### Crystals of two elements, calculated mean nearest-neighbour distance and density of states near the Fermi level

For 17 crystals of two elements, mean nearest-neighbour distance and density of states near the Fermi level were calculated with optB86b-vdW using VASP and are tabulated below. Unlike the other columns, the mean atomic mass is taken from the formula.

```
crystal  structure  mean atomic mass (u)  mean nearest-neighbour distance (Å)  DOS within 0.2 eV of the Fermi level (states/eV per atom)
Hf2Ag       I4/mmm                 155.0                               2.9881                                                      0.421
ZrN      rock salt                  52.6                               2.2890                                                      0.333
NbN      NiAs type                  53.5                               2.2065                                                      0.198
NbTe2    CdI2 type                 116.0                               2.8039                                                      0.675
AlIn3       P4/mmm                  92.9                               3.1435                                                      0.449
CaSi          Cmcm                  34.1                               2.7576                                                      0.446
TcO2      P4_2/mnm                  43.0                               1.9349                                                      0.646
AlNi     CsCl type                  42.8                               2.4924                                                      0.411
ZrTe     NiAs type                 109.4                               2.9222                                                      0.343
GaIn3         Cmmm                 103.5                               3.0845                                                      0.448
ZrTe          Pnma                 109.4                               2.8800                                                      0.398
V3W5         Im-3m                 134.0                               2.6801                                                      0.541
AlPt         P2_13                 111.0                               2.6128                                                      0.176
HfC      rock salt                  95.3                               2.3153                                                      0.140
Mo2Si        P-62m                  73.3                               2.5364                                                      0.617
RhGe          Pnma                  87.8                               2.4845                                                      0.485
YCu      CsCl type                  76.2                               2.9846                                                      0.591
```

Across the table, density of states near the Fermi level and mean nearest-neighbour distance vary without a clear relation. The highest density of states near the Fermi level belongs to NbTe2, at 0.675 states/eV per atom. The lowest density of states near the Fermi level belongs to HfC, at 0.140 states/eV per atom.